# Calculated defect formation energy and maximum shift of a host atom of point defects in crystals that contain iron

Each row gives one of 11 point defects in crystals that contain iron. The columns hold the defect formation energy and maximum shift of a host atom, as calculated with MACE-MPA-0 in MACE 0.3.16.

| crystal | crystal structure | defect | defect formation energy (eV) | max. shift of a host atom (Å) |
|---|---|---|---|---|
| FeNi3 | Cu3Au type | H interstitial, cell of 33 atoms | 0.0 | 0.03 |
| FeNi | P4/mmm | Ni-on-Fe antisite, cell of 32 atoms | 0.0 | 0.02 |
| FeNiN | P4/mmm | Fe-on-Ni antisite, cell of 24 atoms | 0.1 | 0.04 |
| FeCo | R-3m | Fe-on-Co antisite, cell of 32 atoms | 0.2 | 0.02 |
| Fe2Ni3 | R-3m | Ni vacancy (next to 12 Ni), cell of 34 atoms | 1.7 | 0.03 |
| Al3Ga3Fe2 | P2/m | Ga vacancy (site 1 of 3), cell of 31 atoms | 1.8 | 0.26 |
| FeP | Pnma | N interstitial, cell of 33 atoms | 2.1 | 0.29 |
| Fe3Pt | Cu3Au type | Pt vacancy, cell of 31 atoms | 2.4 | 0.06 |
| VFe2N3 | P3m1 | V vacancy, cell of 23 atoms | 2.8 | 0.19 |
| TaFeSb | I-4m2 | Sb vacancy, −0.5% biaxial strain in the (001) plane, cell of 23 atoms | 4.0 | 0.13 |
| Mg2FeH6 | Fm-3m | Fe vacancy, cell of 35 atoms | 4.9 | 0.09 |

Sorting by maximum shift of a host atom roughly sorts by defect formation energy in the same direction. The match is not exact. Compare the N interstitial in FeP with the Fe vacancy in Mg2FeH6. The maximum shift of a host atom of the N interstitial in FeP is larger, at 0.29 Å versus 0.09 Å. Its defect formation energy, at 2.1 eV versus 4.9 eV, is lower all the same. The 4 crystals that contain nickel have a mean maximum shift of a host atom of 0.03 Å. The others have a mean of 0.15 Å. The defects are neutral. Their energies are for atoms exchanged with the pure elements.